# Band gap, work function and surface energy of films that contain gallium from calculation

Here you find 10 films that contain gallium with their band gap, work function and surface energy, each calculated with PBE in Quantum ESPRESSO 7.5.

```
crystal	crystal structure	film	band gap (eV)	work function (eV)	surface energy (J/m²)
GaIr(110)	CsCl type	6.5 Å	0.000	5.00	1.24
GaCu3(0001)	P6_3/mmc	8.5 Å	0.000	4.71	1.08
GaInN2(11-20)	R-3m	6.3 Å	0.000	4.66	1.13
GaPt(001)	P2_13	7.5 Å	0.000	4.63	0.97
MnGaNiAg(110)	P4mm	8.1 Å	0.000	4.36	1.16
GaInPt(110)	half-Heusler	11.1 Å	0.000	4.35	0.80
GaAu(010)	Pnma	5.6 Å	0.000	4.24	0.71
Ti2GaSi(010)	Pmc2_1	10.2 Å	0.000	4.24	2.12
ZrGa3(100)	I4/mmm	7.8 Å	0.000	4.16	1.45
CaGa3Si(100)	I4mm	6.8 Å	0.000	3.96	0.52
```

In this table the surface energy does not follow the work function in any clear way.